### Comparison of densities across crystals of two elements

For 17 crystals of two elements, we calculated the densities with PBEsol+D3(BJ)+ATM in GPAW, and the results are collected below. The mean atomic mass is not a calculated result. It follows directly from the chemical formula.

| crystal | density (g/cm³) | mean atomic mass (u) |
|---|---|---|
| PbTe (rock salt) | 8.7 | 167 |
| In2Au (antifluorite) | 10.5 | 142 |
| PtSe2 (CdI2 type) | 10.3 | 118 |
| BiO (R3m) | 9.2 | 112 |
| AlAu (CsCl type) | 11.9 | 112 |
| HfN (rock salt) | 14.2 | 96 |
| CdSe (wurtzite) | 5.8 | 96 |
| Ti3Pt (Pm-3n) | 9.4 | 85 |
| KI (rock salt) | 3.4 | 83 |
| Mo3Si (Pm-3n) | 9.3 | 79 |
| TiNi (CsCl type) | 6.9 | 53 |
| SrO (rock salt) | 5.2 | 52 |
| CdO2 (CdI2 type) | 7.0 | 48 |
| NiSi2 (fluorite) | 5.0 | 38 |
| Mg5Ge (F-43m) | 2.4 | 32 |
| CaO (rock salt) | 3.5 | 28 |
| BN (wurtzite) | 3.5 | 12 |

Of all the entries, HfN comes out with the highest density (14.2 g/cm³) and Mg5Ge with the lowest density (2.4 g/cm³). There is a general tendency here: where the mean atomic mass is higher, the density is usually higher as well. One exception is PbTe against HfN: PbTe has the higher mean atomic mass (167 u against 96 u), yet its density is lower, at 8.7 g/cm³ compared with 14.2 g/cm³. Why is PbTe less dense than HfN when its atoms are heavier? Its volume per atom is 31.90 Å³, against 11.24 Å³ for HfN, and that is what decides it.